## Computed maximum shift of a host atom and gap between filled and empty levels of oxygen vacancies

The table below gives the maximum shift of a host atom and gap between filled and empty levels of 14 oxygen vacancies, all calculated with r2SCAN in the unnamed code.

| crystal | crystal structure | defect | max. shift of a host atom (Å) | gap between filled and empty levels (eV) |
|---|---|---|---|---|
| LuAl2GaO6 | R3 | O vacancy (site 1 of 2), cell of 39 atoms | 0.586 | 3.7 |
| Mg5ZnO6 | Cm | O vacancy (site 5 of 6), cell of 35 atoms | 0.334 | 2.5 |
| Na2MoO4 | spinel | O vacancy, cell of 27 atoms | 0.327 | 1.8 |
| YAlO3 | R32 | O vacancy (next to 2 Al and 2 Y), cell of 39 atoms | 0.146 | 1.5 |
| SrTiO3 | cubic perovskite | O vacancy, cell of 39 atoms | 0.106 | 0.0 |
| ScAlCu2O4 | P-3m1 | O vacancy (next to 1 Cu and 3 Sc), cell of 31 atoms | 0.314 | 1.3 |
| TaGa2SbO8 | Cmmm | O vacancy (next to 2 Ga and 1 Ta), cell of 23 atoms | 0.458 | 0.0 |
| K3NbO8 | I-42m | O vacancy (3-fold site), cell of 23 atoms | 0.810 | 3.2 |
| MgCo2O4 | spinel | O vacancy, cell of 27 atoms | 0.118 | 1.5 |
| BeTeO4 | I-4 | O vacancy, cell of 29 atoms | 0.511 | 2.5 |
| LaYO3 | R32 | O vacancy (site 1 of 2), cell of 39 atoms | 0.065 | 1.0 |
| Ca3SiO5 | R3m | O vacancy (site 2 of 9), cell of 26 atoms | 0.356 | 2.8 |
| SnO2 | P4_2/mnm | O vacancy, cell of 23 atoms | 0.076 | 1.5 |
| MgZn7O8 | Amm2 | O vacancy (site 1 of 5), cell of 31 atoms | 0.213 | 2.1 |

Crystals with a larger maximum shift of a host atom mostly have a larger gap between filled and empty levels as well, though not without exceptions. An exception is the O vacancy in TaGa2SbO8: its maximum shift of a host atom is larger than that of the O vacancy in MgZn7O8 (0.458 Å against 0.213 Å), yet its gap between filled and empty levels is smaller (0.0 eV against 2.1 eV).